In this section I turn to 7 crystals of space group Cm that contain sulfur. Their densities of states near the Fermi level, as listed below, come from calculations with optB86b-vdW that I carried out in VASP 6.6.1. Before these calculations, I relaxed the structures with a different method, PBE+D3(BJ). The mean atomic mass in the table is not a result of the calculations. It follows directly from the chemical formula.

| crystal | DOS within 0.2 eV of the Fermi level (states/eV per atom) | mean atomic mass (u) |
|---|---|---|
| VWS4 | 0.48 | 61 |
| ReMoS4 | 0.44 | 68 |
| TaWS4 | 0.42 | 82 |
| MoSnS4 | 0.34 | 57 |
| WSnS4 | 0.32 | 72 |
| TaSn2Se3S3 | 0.22 | 83 |
| Pt3Se5S | 0.20 | 112 |

The density of states near the Fermi level ranges from 0.20 states/eV per atom for Pt3Se5S to 0.48 states/eV per atom for VWS4. Looking down the table, I see that the crystals with a higher density of states near the Fermi level mostly show a lower mean atomic mass. Consider ReMoS4 and MoSnS4. The density of states near the Fermi level is 0.44 states/eV per atom for ReMoS4 and 0.34 states/eV per atom for MoSnS4, so ReMoS4 has the higher density of states near the Fermi level. Its mean atomic mass, however, is higher: 68 u, as against 57 u. The 3 crystals that contain tungsten have a mean density of states near the Fermi level of 0.41 states/eV per atom, the others one of 0.30 states/eV per atom.